# Formation energy and band gap of crystals that contain gallium

Listed below are the formation energy and band gap of 18 crystals that contain gallium, as calculated using PBEsol and the ABINIT 10.8.3 code. The values of the mean atomic mass derive from the formula of each crystal, not from the calculations.

```
crystal,formation energy (eV/atom),mean atomic mass (u),band gap (eV)
Ga2O3 (R3m),-1.86,37.49,1.98
AlGaCu2O4 (P2/m),-1.74,35.97,1.44
YScGaN3 (Imm2),-1.28,40.93,0.88
Al2Ga2InN5 (R3m),-0.78,37.83,1.01
Ga2HgS4 (I-4),-0.58,66.90,1.60
Al2GaInSe6 (P-3m1),-0.53,71.23,0.00
Al6GaBP8 (P1),-0.46,30.64,1.22
AlGa2PN2 (P3m1),-0.43,37.57,0.00
GaAlAs2 (Pmc2_1),-0.36,61.64,0.96
AlGaAu (half-Heusler),-0.35,97.89,0.00
Al2Ga2As3N (Amm2),-0.28,54.02,0.00
AlGaSbP (Cm),-0.25,62.36,0.40
GaInTe5 (I-4),-0.20,117.51,0.77
GaN (rock salt),-0.20,41.87,0.54
Ga4Sb2AsP (P3m1),-0.17,78.54,0.00
AlGa2InSb4 (P3m1),-0.08,96.04,0.00
GaIn3 (Fm-3m),0.06,103.55,0.00
GaSb2AsP2 (P3m1),0.09,75.02,0.00
```

The 4 crystals that contain antimony have a mean band gap of 0.10 eV, compared with 0.74 eV for the remainder. For most of the crystals, a higher formation energy goes together with a smaller band gap. One departure from the trend involves GaInTe5 and Al2GaInSe6: GaInTe5 has the higher formation energy of the two (−0.20 eV/atom versus −0.53 eV/atom) but the larger band gap (0.77 eV versus 0.00 eV). Another departure concerns GaN, whose formation energy of −0.20 eV/atom exceeds the −0.43 eV/atom of AlGa2PN2, while its band gap of 0.54 eV is larger than the 0.00 eV obtained for AlGa2PN2. As is common for PBEsol, the calculated band gaps are expected to fall below the measured values.